Crystals that contain sulfur: effective hole mass, effective electron mass and band gap

We look at 8 crystals that contain sulfur. Their effective hole mass, effective electron mass and band gap were calculated with TASK. The code was GPAW. Geometry: relaxed with PBE+D3(BJ) before the calculations shown here.

| crystal | structure | hole mass (mₑ) | electron mass (mₑ) | band gap (eV) |
|---|---|---|---|---|
| ZrPtS4 | P2/m | 0.566 | 0.47 | 1.0 |
| MoTeS | R3m | 0.764 | 0.58 | 0.5 |
| PtSnS4 | P2/m | 0.584 | 0.53 | 1.1 |
| WMoSe3S | P3m1 | 0.801 | 0.66 | 0.7 |
| HfPtS4 | P2/m | 0.619 | 0.47 | 1.1 |
| MoSeS | P6_3mc | 0.726 | 0.57 | 1.0 |
| ZrS2 | CdI2 type | 0.699 | 0.64 | 1.4 |
| WTeS | R3m | 0.698 | 0.45 | 0.8 |

Crystals with a larger effective hole mass mostly have a larger effective electron mass as well. The tendency does not hold for WTeS and PtSnS4. The effective hole mass is 0.698 mₑ for WTeS and 0.584 mₑ for PtSnS4. The effective electron mass is 0.45 mₑ for WTeS and 0.53 mₑ for PtSnS4, so smaller for WTeS. Compare ZrS2 and WTeS. The effective hole mass is almost equal (0.699 mₑ, 0.698 mₑ). The effective electron mass is not (0.64 mₑ, 0.45 mₑ). 3 crystals here contain platinum. Their mean effective hole mass is 0.590 mₑ. For the others, it is 0.738 mₑ. The largest effective hole mass in the table belongs to WMoSe3S. The smallest belongs to ZrPtS4.